# Bulk modulus and volume per atom of crystals that contain oxygen

Below are 6 crystals that contain oxygen. For each, the bulk modulus and volume per atom are given. The values come from PBEsol+U calculations in Quantum ESPRESSO.

| crystal | bulk modulus (GPa) | volume per atom (Å³) |
|---|---|---|
| CdO (zinc blende) | 105 | 16.256 |
| ZnO (wurtzite) | 146 | 11.867 |
| CdO (wurtzite) | 102 | 16.220 |
| MgO (zinc blende) | 120 | 11.966 |
| SrTiO3 (cubic perovskite) | 183 | 11.842 |
| ZnO (zinc blende) | 145 | 11.939 |

As a rule, the volume per atom is smaller where the bulk modulus is higher. The rule is not strict. Not every pair fits. For CdO (zinc blende) the bulk modulus is 105 GPa and the volume per atom is 16.256 Å³. For CdO (wurtzite) they are 102 GPa and 16.220 Å³. The volume per atom of CdO (zinc blende) is larger, although its bulk modulus is higher.